The following table gives band gap, electron affinity, mean nearest-neighbour distance and surface energy for 7 films that contain silver. The values were obtained from r2SCAN calculations performed with the unnamed plane-wave code.

| crystal | crystal structure | film | band gap (eV) | electron affinity (eV) | mean nearest-neighbour distance (Å) | surface energy (J/m²) |
|---|---|---|---|---|---|---|
| Ag2HgSiTe4(100) | I-42m | 9.4 Å | 0.461 | 4.939 | 2.605 | 0.396 |
| CoAgO2(11-20) | R-3m | 7.1 Å | 0.284 | 4.472 | 1.912 | 1.698 |
| Mg2AlAgS4(100) | I-42m | 5.7 Å | 2.032 | 4.314 | 2.274 | 0.916 |
| InAgSe2(110) | I-42d | 8.6 Å | 1.444 | 4.452 | 2.565 | 0.352 |
| SrAgBiSe3(010) | P2_1/m | 10.4 Å | 1.711 | 3.881 | 2.745 | 0.466 |
| Al2CuAgTe4(100) | I-42m | 12.1 Å | 0.971 | 4.324 | 2.571 | 0.780 |
| Ag2SiSe3(100) | Cmc2_1 | 6.0 Å | 1.869 | 3.766 | 2.369 | 0.164 |

In terms of electron affinity, Ag2HgSiTe4(100) (4.939 eV) and Ag2SiSe3(100) (3.766 eV) mark the two ends of the range. Electron affinity and band gap broadly run against each other in this set, with a larger electron affinity usually matched by a smaller band gap. Ag2HgSiTe4(100) and CoAgO2(11-20) run against this tendency. The electron affinity of Ag2HgSiTe4(100) is larger (4.939 eV against 4.472 eV), yet its band gap is larger (0.461 eV against 0.284 eV). Averaged over the 3 crystals that contain selenium, the electron affinity is 4.033 eV. For the remaining crystals the mean is 4.512 eV. A close agreement in electron affinity between CoAgO2(11-20) (4.472 eV) and InAgSe2(110) (4.452 eV) is not reflected in their band gap, which is 0.284 eV for CoAgO2(11-20) and 1.444 eV for InAgSe2(110).